# Calculated band gap and formation energy of crystals of space group Cm

Quantum ESPRESSO calculations at the PBEsol level gave the band gap and formation energy of 16 crystals of space group Cm shown in the table. The mean atomic mass depends only on the formula and is therefore not a calculated result.

<table>
<tr><th>crystal</th><th>band gap (eV)</th><th>mean atomic mass (u)</th><th>formation energy (eV/atom)</th></tr>
<tr><td>ScAl7N8</td><td>3.912</td><td>21.62</td><td>-1.4990</td></tr>
<tr><td>YSc2InO6</td><td>3.234</td><td>38.96</td><td>-3.0375</td></tr>
<tr><td>Na4VInO6</td><td>2.714</td><td>29.48</td><td>-1.9091</td></tr>
<tr><td>ZrGe3O8</td><td>2.388</td><td>36.43</td><td>-2.0824</td></tr>
<tr><td>In2GeSnO7</td><td>1.679</td><td>48.45</td><td>-1.6424</td></tr>
<tr><td>Al7As3P4</td><td>1.308</td><td>38.40</td><td>-0.5121</td></tr>
<tr><td>Ga5As2P3</td><td>1.188</td><td>59.14</td><td>-0.3637</td></tr>
<tr><td>Sc4AlGa2InN8</td><td>0.839</td><td>35.82</td><td>-1.1980</td></tr>
<tr><td>AlGaIn2S5O</td><td>0.675</td><td>50.26</td><td>-0.8559</td></tr>
<tr><td>Ga4N3F3</td><td>0.577</td><td>37.79</td><td>-1.1431</td></tr>
<tr><td>Hg3PbTe2Se2</td><td>0.236</td><td>152.76</td><td>-0.1434</td></tr>
<tr><td>TaNbO3</td><td>0.000</td><td>64.37</td><td>-2.3474</td></tr>
<tr><td>Ga2In5Ag3Au2</td><td>0.000</td><td>119.26</td><td>-0.0167</td></tr>
<tr><td>Ga2In4Sb3As3</td><td>0.000</td><td>99.06</td><td>-0.1251</td></tr>
<tr><td>MgCd2Hg3O6</td><td>0.000</td><td>78.91</td><td>-0.8734</td></tr>
<tr><td>In5Sb2As3</td><td>0.000</td><td>104.24</td><td>-0.1325</td></tr>
</table>

There is a tendency for the mean atomic mass to be higher in crystals whose formation energy is higher. Ga4N3F3 has a higher formation energy than TaNbO3 (-1.1431 eV/atom against -2.3474 eV/atom), but its mean atomic mass is lower (37.79 u against 64.37 u). ScAl7N8 and YSc2InO6 form another exception. Although ScAl7N8 has a higher formation energy than YSc2InO6 (-1.4990 eV/atom and -3.0375 eV/atom), the mean atomic mass of ScAl7N8 (21.62 u) is lower than that of YSc2InO6 (38.96 u). For the 7 crystals that contain oxygen, the mean formation energy is -1.8212 eV/atom. The rest have a mean of -0.5704 eV/atom.